**Computed density of states near the Fermi level, outward shift of the neighbours and maximum shift of a host atom for point defects in crystals that contain tantalum**

The table that follows reports the density of states near the Fermi level, outward shift of the neighbours and maximum shift of a host atom of 8 point defects in crystals that contain tantalum, each calculated with PBEsol in Quantum ESPRESSO.

| crystal | crystal structure | defect | DOS within 0.4 eV of the Fermi level (states/eV per atom) | mean outward shift of neighbours (Å) | max. shift of a host atom (Å) |
|---|---|---|---|---|---|
| TaNb3N4 | C2 | Ta-on-Nb antisite (site 2 of 2), cell of 32 atoms | 0.1 | −0.011 | 0.01 |
| Ta2WMoN4 | P3m1 | Ta vacancy (site 2 of 2), cell of 31 atoms | 0.3 | 0.018 | 0.11 |
| HfTa2Nb3N6 | Amm2 | Nb vacancy (site 1 of 3), cell of 23 atoms | 0.3 | 0.066 | 0.07 |
| ZrTa3C4 | Pm-3m | C vacancy (next to 4 Ta and 2 Zr), cell of 31 atoms | 0.3 | 0.094 | 0.13 |
| Ta4C3 | R3m | Ta vacancy (site 4 of 4), cell of 27 atoms | 0.4 | 0.044 | 0.09 |
| TaNbMo2 | I4/mmm | Mo-on-Ta antisite, −3% biaxial strain in the (001) plane, cell of 32 atoms | 0.6 | −0.023 | 0.02 |
| Ta2NbIr | Heusler | Ir-on-Nb antisite, cell of 32 atoms | 0.7 | −0.004 | 0.02 |
| TaMo | R-3m | Mo-on-Ta antisite (next to 2 Mo and 6 Ta), cell of 32 atoms | 0.7 | −0.026 | 0.03 |

Among these crystals, the C vacancy in ZrTa3C4 has the largest maximum shift of a host atom at 0.13 Å, while the Ta-on-Nb antisite in TaNb3N4 has the smallest at 0.01 Å. In general, the maximum shift of a host atom is larger where the outward shift of the neighbours is larger, although the trend is not strict.

An exception is the Ta-on-Nb antisite in TaNb3N4: its outward shift of the neighbours is larger than that of the Mo-on-Ta antisite in TaMo (−0.011 Å against −0.026 Å), yet its maximum shift of a host atom is smaller (0.01 Å against 0.03 Å). The 4 crystals that contain niobium have a mean maximum shift of a host atom of 0.03 Å, while the others average 0.09 Å.